## Table of minimum direct gaps for crystals of space group Cm

The minimum direct gaps of 7 crystals of space group Cm follow. They were calculated with VASP, using PBE. Structures: relaxed first with PBE+D3(BJ), a separate method. The mean atomic mass is not a calculated result. It follows from the formula.

| crystal | mean atomic mass (u) | minimum direct gap (eV) |
|---|---|---|
| Mo2TeSe3 | 92.74 | 1.1 |
| ZrSnSe3S | 79.82 | 0.6 |
| Ga3Se2S | 66.53 | 1.0 |
| W2SeS3 | 90.47 | 1.5 |
| W2Se3S | 106.11 | 1.3 |
| AlInSe2 | 74.94 | 1.2 |
| Hf4Se7S | 108.23 | 0.4 |

No consistent relation between the minimum direct gap and the mean atomic mass appears in this set. The minimum direct gap is largest for W2SeS3, 1.5 eV, and smallest for Hf4Se7S, 0.4 eV.